## Calculated work function and density of states near the Fermi level of films with (100) faces

The table lists the calculated work function and density of states near the Fermi level of 11 films with (100) faces. All values were obtained with revPBE in VASP 6.6.1. Prior to these calculations, all structures had been relaxed with PBE.

| crystal | crystal structure | film | work function (eV) | DOS within 0.2 eV of the Fermi level (states/eV per atom) |
|---|---|---|---|---|
| Pt2SiGe(100) | Pmma | 7.5 Å | 4.796 | 0.282 |
| NiSi(100) | Pnma | 10.4 Å | 4.746 | 0.398 |
| ZnAuGe2(100) | Pmn2_1 | 4.0 Å | 4.060 | 0.481 |
| Cu3Sn(100) | Pmmn | 4.3 Å | 4.363 | 0.539 |
| WAs2(100) | C2/m | 16.0 Å | 4.498 | 0.588 |
| Nb2AsP(100) | Imm2 | 6.8 Å | 4.455 | 0.663 |
| NiGe(100) | Pnma | 5.4 Å | 4.350 | 0.674 |
| SrCoAgAs2(100) | P4/nmm | 8.7 Å | 3.657 | 0.685 |
| CoIrSiGe(100) | P2_1 | 13.9 Å | 4.425 | 0.696 |
| LaScTe(100) | P4/nmm | 11.1 Å | 2.930 | 1.131 |
| TiTaSiGe(100) | Pmn2_1 | 3.5 Å | 3.917 | 1.137 |

The density of states near the Fermi level is highest for TiTaSiGe(100) (1.137 states/eV per atom) and lowest for Pt2SiGe(100) (0.282 states/eV per atom). The densities of states near the Fermi level and work functions in the table are broadly anticorrelated: crystals with a higher density of states near the Fermi level mostly show a smaller work function. This trend is not followed by Nb2AsP(100) and ZnAuGe2(100). For Nb2AsP(100), the density of states near the Fermi level is 0.663 states/eV per atom and the work function is 4.455 eV, while for ZnAuGe2(100) they are 0.481 states/eV per atom and 4.060 eV. Thus the density of states near the Fermi level of Nb2AsP(100) is higher, but its work function is larger. An additional case in which the trend is not obeyed is given by CoIrSiGe(100) and NiGe(100). Of the two, the higher density of states near the Fermi level is found for CoIrSiGe(100), at 0.696 states/eV per atom versus 0.674 states/eV per atom, while the work function of CoIrSiGe(100) is larger, at 4.425 eV versus 4.350 eV. The density of states near the Fermi level of LaScTe(100) is 1.131 states/eV per atom, close to the 1.137 states/eV per atom of TiTaSiGe(100), whereas the work function is 2.930 eV for LaScTe(100) and 3.917 eV for TiTaSiGe(100).